The minimum optical phonon frequency and elastic constant C12 of crystals of two elements

Here we report calculated minimum optical phonon frequency and elastic constant C12 for 12 crystals of two elements. All values come from AM05 calculations run in VASP 6.6.1.

| crystal | structure | min. optical phonon at Γ (cm⁻¹) | C12 (GPa) |
|---|---|---|---|
| NiSi2 | fluorite | 316 | 142 |
| Mg2Sn | antifluorite | 190 | 28 |
| BaB6 | Pm-3m | 182 | 26 |
| Co3Pt | Cu3Au type | 124 | 192 |
| InIr3 | Cu3Au type | 101 | 246 |
| ThNi2 | cubic Laves | 93 | 119 |
| In2Ir | P4/mmm | 90 | 54 |
| GaIr3 | Cu3Au type | 87 | 275 |
| InAu2 | I4/mmm | 83 | 96 |
| In2Pd | P4/mmm | 69 | 53 |
| PtAs | NiAs type | 47 | 141 |
| WO3 | ReO3 type | −280 | 46 |

Comparing the elastic constant C12 with the minimum optical phonon frequency, no clear trend emerges across these crystals. Splitting the table, we find a mean elastic constant C12 of 192 GPa for the 3 crystals that contain iridium and of 94 GPa for all others.

A negative number among the phonon frequencies in the table marks an imaginary frequency, and thus a structure that is not stable in this form.